## Crystals of space group P4mm, elastic constant C44, elastic constant C12 and Young's modulus

Below are the elastic constant C44, elastic constant C12 and Young's modulus of 8 crystals of space group P4mm. All values were calculated with EAM, using LAMMPS.

| crystal | C44 (GPa) | C12 (GPa) | Young's modulus (GPa) |
|---|---|---|---|
| Fe5Co6CuPt2 | 124.5 | 189.3 | 189.4 |
| Ti7Al4Ag3 | 33.4 | 49.1 | 67.7 |
| Fe2Co3Pt3 | 99.2 | 167.7 | 148.1 |
| FeCo3Ni3Pt | 107.6 | 153.1 | 163.2 |
| FeNi4Pd2Pt | 93.7 | 140.3 | 153.8 |
| Fe2Co3Ni3 | 107.3 | 143.4 | 160.7 |
| Co2CuAg | 67.4 | 76.3 | 120.3 |
| Fe2Co3Pd3 | 95.4 | 141.1 | 146.1 |

In the table, Fe5Co6CuPt2 has the highest Young's modulus, at 189.4 GPa, and Ti7Al4Ag3 has the lowest Young's modulus, at 67.7 GPa. In most cases, a crystal whose elastic constant C44 is higher also has a higher Young's modulus. An exception: Fe2Co3Pt3, with a higher elastic constant C44 than FeNi4Pd2Pt (99.2 GPa against 93.7 GPa), has a Young's modulus of 148.1 GPa, which is lower than the 153.8 GPa of FeNi4Pd2Pt. Along Fe2Co3Ni3 160.7 GPa, Fe2Co3Pd3 146.1 GPa, Fe2Co3Pt3 148.1 GPa, one element is replaced by the next in its group, and the Young's modulus rises at some steps and falls at others. It should be kept in mind that these calculations do not decide whether all of the crystals can be made, and that some exist only on paper.